### Work function and density of states near the Fermi level for a set of films that contain yttrium

Below are 9 films that contain yttrium with their work function and density of states near the Fermi level, all computed with PBEsol using VASP 6.6.1. Before the property calculations, each structure was relaxed with PBE.

```
crystal        crystal structure    film  work function (eV)  DOS within 0.2 eV of the Fermi level (states/eV per atom)
YCo2B2(101)               I4/mmm  13.3 Å               4.878                                                       0.47
LiYAlSi2(100)               Imm2   4.0 Å               3.448                                                       0.56
YPt2Si2(100)              P4/nmm   4.2 Å               4.399                                                       0.57
LiYGa4(11-20)              P-6m2   8.7 Å               4.263                                                       0.58
YMnAs2(100)               P4/nmm   7.7 Å               3.905                                                       0.62
YGe(110)                    Cmcm  12.0 Å               2.475                                                       0.66
YNi(001)                    Pnma  11.0 Å               3.190                                                       0.67
YCu(110)               CsCl type  14.7 Å               3.302                                                       0.76
YVSi2(010)                Pmc2_1  10.8 Å               3.205                                                       0.87
```

No crystal in the table exceeds YVSi2(010) in density of states near the Fermi level (0.87 states/eV per atom), and none falls below YCo2B2(101) (0.47 states/eV per atom). In this table, a larger work function usually comes with a lower density of states near the Fermi level. The tendency fails for LiYGa4(11-20) compared with LiYAlSi2(100). Its work function is larger (4.263 eV against 3.448 eV), but its density of states near the Fermi level is higher (0.58 states/eV per atom against 0.56 states/eV per atom). YNi(001) and YVSi2(010) have nearly the same work function (3.190 eV and 3.205 eV) but clearly different densities of states near the Fermi level (0.67 states/eV per atom and 0.87 states/eV per atom).